All entries in the table below, the lattice parameter c, lattice parameter b and volume per atom of 7 crystals of space group F222 that contain germanium, are results of calculations with PBE performed in Quantum ESPRESSO 7.5.

```
crystal,c (Å),b (Å),volume per atom (Å³)
TiSiGe,8.6978,8.47,15.1
TiVGe4,8.7298,8.55,15.5
TaSiGe,8.7069,8.79,15.6
HfTiSi2Ge2,8.9142,8.63,16.2
TiTaGe4,8.8684,8.70,16.3
TiNbGe4,8.8864,8.71,16.3
ScTaGe4,9.0291,8.84,17.2
```

- The volume per atom is largest for ScTaGe4 (17.2 Å³) and smallest for TiSiGe (15.1 Å³).
- On the whole, the volume per atom is larger in crystals whose lattice parameter c is larger, although not in every case.
- A counterexample is provided by HfTiSi2Ge2 and TiTaGe4. With a lattice parameter c of 8.9142 Å, HfTiSi2Ge2 lies above TiTaGe4 at 8.8684 Å, but its volume per atom, at 16.2 Å³, is smaller than the 16.3 Å³ found for TiTaGe4.
- If we separate out the 3 crystals that contain silicon, their mean volume per atom comes to 15.6 Å³, while the rest average 16.3 Å³.